Films that contain iron: density of states near the Fermi level and maximum atomic spin moment

The table below lists 8 films that contain iron with their density of states near the Fermi level and maximum atomic spin moment, all calculated with r2SCAN in the unnamed plane-wave code. All structures had first been relaxed with PBE, and the calculations were then done on those structures.

```
crystal        crystal structure                    film  DOS within 0.2 eV of the Fermi level (states/eV per atom)  max. spin moment of an atom (μB)
MnFe3(010)                  Cmmm                   4.0 Å                                                       1.33                             2.911
Fe2NiRu(110)              P4/mmm                   4.2 Å                                                       0.79                             3.257
Fe3Ge(111)            Cu3Au type                   8.4 Å                                                       0.72                             2.792
Fe7Os2C3(100)                  –  8 Å, Os at the surface                                                       0.69                             2.922
FeNi(101)                 P4/mmm                  16.5 Å                                                       0.69                             3.124
Fe3Co2(0001)                R-3m                  12.3 Å                                                       0.54                             2.882
FeB(010)                    Pnma                   8.8 Å                                                       0.53                             2.197
TiFeB2(100)               Pmn2_1                   4.5 Å                                                       0.51                             2.185
```

Crystals with a larger maximum atomic spin moment mostly have a higher density of states near the Fermi level as well, although this is a tendency rather than a strict rule. Not every pair follows this. Although FeNi(101) has a larger maximum atomic spin moment than MnFe3(010) (3.124 μB against 2.911 μB), its density of states near the Fermi level is lower (0.69 states/eV per atom against 1.33 states/eV per atom). Among these crystals, Fe2NiRu(110) has the largest maximum atomic spin moment, at 3.257 μB, and TiFeB2(100) the smallest maximum atomic spin moment, at 2.185 μB. Although MnFe3(010) and Fe7Os2C3(100) share nearly the same maximum atomic spin moment, 2.911 μB and 2.922 μB, they differ clearly in density of states near the Fermi level, which is 1.33 states/eV per atom for MnFe3(010) and 0.69 states/eV per atom for Fe7Os2C3(100).